Calculated effective hole mass and band gap of crystals of three elements

The following table gives the effective hole mass and band gap of 9 crystals of three elements, as calculated in VASP with rVV10. The mean atomic mass in the table is not a result of the calculations. It follows directly from the formula.

```
crystal         hole mass (mₑ)  band gap (eV)  mean atomic mass (u)
W3MoSe8 (Imm2)           0.927            0.9                106.60
Hf3SeS5 (R3)             0.681            0.9                 86.08
GeSnF4 (P2_1)            3.008            3.7                 44.56
W2SeS3 (P3m1)            0.730            0.9                 90.47
ZnPbSe2 (P3m1)           0.451            0.5                107.63
H6Se4C13 (P-1)           1.970            1.5                 20.79
WMo3Se12 (Pm)            0.440            0.3                 88.71
CdSn5S6 (Pm)             0.429            0.6                 74.86
W2Te3S (Cm)              1.400            0.6                130.42
```

In most cases, a larger band gap goes together with a larger effective hole mass. One exception: Hf3SeS5 has a larger band gap than W2Te3S (0.9 eV against 0.6 eV), while the effective hole mass of Hf3SeS5 is smaller (0.681 mₑ against 1.400 mₑ). The largest effective hole mass in the table belongs to GeSnF4 (3.008 mₑ), and the smallest belongs to CdSn5S6 (0.429 mₑ). Averaged over the 6 crystals that contain selenium, the effective hole mass is 0.867 mₑ, compared with 1.612 mₑ for the rest.